Change in volume per atom and distance to the site's neighbours for a set of manganese-doped crystals

The following values of change in volume per atom and distance to the site's neighbours were computed for 7 manganese-doped crystals. All calculations were performed with r2SCAN in the unnamed plane-wave code.

```
crystal     crystal structure                      defect  change in volume (%)  mean distance to neighbours (Å)
Ti2Rh                  I4/mmm  Mn-doped, cell of 27 atoms                  -0.3                             2.90
Ti3Al8W                  Amm2  Mn-doped, cell of 36 atoms                  -0.5                             2.79
AgI               zinc blende  Mn-doped, cell of 32 atoms                  -0.2                             2.73
Mg2InCuS4               I-42m  Mn-doped, cell of 32 atoms                   1.9                             2.40
Co3Ni2Si10               C2/m  Mn-doped, cell of 30 atoms                   0.5                             2.31
B                        R-3m  Mn-doped, cell of 48 atoms                   0.4                             2.08
LiH                 rock salt  Mn-doped, cell of 54 atoms                  -1.9                             1.75
```

The distance to the site's neighbours ranges from 1.75 Å for Mn-doped LiH to 2.90 Å for Mn-doped Ti2Rh. If the crystals are sorted by change in volume per atom, the values of distance to the site's neighbours show no recognisable trend.